Table contents: maximum shift of a host atom and outward shift of the neighbours of 9 point defects in crystals that contain indium, from PBEsol calculations performed with the unnamed plane-wave code.

| crystal | crystal structure | defect | max. shift of a host atom (Å) | mean outward shift of neighbours (Å) |
|---|---|---|---|---|
| Ga4In3Sb6As | Cm | Sb vacancy (site 2 of 6), cell of 27 atoms | 1.1 | -0.41 |
| LaInCu2 | Heusler | In-on-La antisite, cell of 32 atoms | 0.9 | -0.38 |
| AlIn4As2P3 | R3m | P vacancy (next to 4 In), cell of 29 atoms | 0.6 | -0.33 |
| GaInO3 | Cm | O vacancy (site 2 of 6), cell of 29 atoms | 0.4 | -0.31 |
| In3Sb2As | Imm2 | Sb vacancy, +2.25% biaxial strain in the (001) plane, cell of 29 atoms | 0.7 | -0.27 |
| Ga2InP3 | P6_3mc | Ga vacancy (site 1 of 2), cell of 35 atoms | 0.7 | -0.26 |
| InSbSe3 | – | Se vacancy (next to 3 Sb), sheet, cell of 34 atoms | 0.1 | -0.11 |
| Ga2In2Te5S | Cm | Ga vacancy (site 2 of 2), cell of 29 atoms | 1.0 | -0.05 |
| GaInAg2Se4 | I-4 | Se vacancy, cell of 31 atoms | 0.9 | 0.14 |

No correlation between maximum shift of a host atom and outward shift of the neighbours can be identified from these values. The largest maximum shift of a host atom is found for the Sb vacancy in Ga4In3Sb6As, the smallest maximum shift of a host atom for the Se vacancy in InSbSe3.